The following table collects calculated Young's modulus and maximum zone-centre phonon frequency without LO shift for 7 crystals of space group Cm. We obtain them with MACE-MPA-0 in MACE.

```
crystal     Young's modulus (GPa)  max. phonon at Γ, no LO shift (cm⁻¹)
MgZnSi2O6                   124.8                                   976
Al2B3P3N2                    91.5                                   702
FeCoB                       354.5                                   536
MgZn4O5                     115.8                                   533
Al2GaInS6                    74.4                                   443
AlIn4As2P3                   72.8                                   395
Al4Ga2As5P                   90.4                                   390
```

The Young's modulus and the maximum zone-centre phonon frequency without LO shift tend to rise together: a higher Young's modulus usually comes with a higher maximum zone-centre phonon frequency without LO shift. The tendency does not hold for FeCoB and MgZnSi2O6. Although FeCoB has a higher Young's modulus (354.5 GPa against 124.8 GPa), its maximum zone-centre phonon frequency without LO shift is lower than that of MgZnSi2O6 (536 cm⁻¹ against 976 cm⁻¹). The Young's modulus ranges from 72.8 GPa for AlIn4As2P3 to 354.5 GPa for FeCoB. A similar Young's modulus, 91.5 GPa for Al2B3P3N2 and 90.4 GPa for Al4Ga2As5P, does not bring a similar maximum zone-centre phonon frequency without LO shift. The values are 702 cm⁻¹ and 390 cm⁻¹. On average, the Young's modulus is 82.3 GPa for the 4 crystals that contain aluminium and 198.4 GPa for the rest.